For 16 crystals of space group Pm, the density of states near the Fermi level and degree of spin polarisation near the Fermi level were calculated with PBE in GPAW. The values are given below. Prior to these calculations, all structures had been relaxed with PBEsol. Values of mean atomic mass follow directly from the chemical formula.

| crystal | mean atomic mass (u) | DOS within 0.2 eV of the Fermi level (states/eV per atom) | degree of spin polarisation (%) |
|---|---|---|---|
| Cr2BiSb3 | 113.04 | 0.6 | 84 |
| Fe3CoB4 | 33.71 | 0.7 | 74 |
| Co6NiPd | 64.84 | 1.1 | 74 |
| Co6NiRh | 64.40 | 1.2 | 58 |
| Co6NiRu | 64.17 | 1.3 | 38 |
| MnAl5Co2AuPt | 69.98 | 0.4 | 26 |
| Co3IrSi3Ge | 65.74 | 0.4 | 23 |
| VNi2Pd3SiGe2 | 73.44 | 0.6 | 18 |
| Mn3CoB4 | 33.37 | 0.5 | 18 |
| CrW3CN3 | 82.19 | 0.5 | 15 |
| Al2CoNi | 42.90 | 0.6 | 14 |
| CoRh | 80.92 | 1.4 | 13 |
| MnAl5Co2NiPt | 56.15 | 0.5 | 10 |
| V3PtSi4 | 57.53 | 0.9 | 8 |
| VPdPt2Si2Ge2 | 93.62 | 0.5 | 8 |
| Co2Ru2Si3Ge | 59.61 | 0.6 | 1 |

The highest degree of spin polarisation near the Fermi level in the table is found for Cr2BiSb3 (84 %), the lowest for Co2Ru2Si3Ge (1 %). No tendency linking the density of states near the Fermi level to the degree of spin polarisation near the Fermi level can be made out from these values. A mean degree of spin polarisation near the Fermi level of 12 % is found for the 5 crystals that contain silicon, against 39 % for the rest.